## Longitudinal speed of sound, density and Debye temperature across crystals of space group C2/m

The table below lists longitudinal speed of sound, density and Debye temperature for 10 crystals of space group C2/m. These are calculated values, obtained with PET-OMAD-S+D3(BJ) using UPET 0.3.1.

```
crystal	longitudinal speed of sound (km/s)	density (g/cm³)	elastic Debye temperature (K)
Mg3Bi2S2Cl8	3.7	4.0	220.90
ScGa2In3N6	6.7	7.7	547.54
Sb4Te3Se3	3.4	6.8	197.57
Sc3Ga2N5	8.5	5.6	760.25
Sc2AlInN4	8.2	5.7	730.14
YSc2InN4	7.6	6.1	644.05
Sc2GaIn3N6	7.0	7.2	568.33
Cd3Bi2S2Cl8	3.3	5.0	185.39
Sc4AlInN6	8.7	5.3	779.76
Sc5AlN6	10.0	4.5	926.02
```

Looking at the Debye temperature, the range runs from 185.39 K for Cd3Bi2S2Cl8 up to 926.02 K for Sc5AlN6. Ranking the entries by their longitudinal speeds of sound gives precisely the same ranking as sorting them by their Debye temperatures. The 7 crystals that contain scandium have a mean Debye temperature of 708.01 K, while the rest average 201.29 K.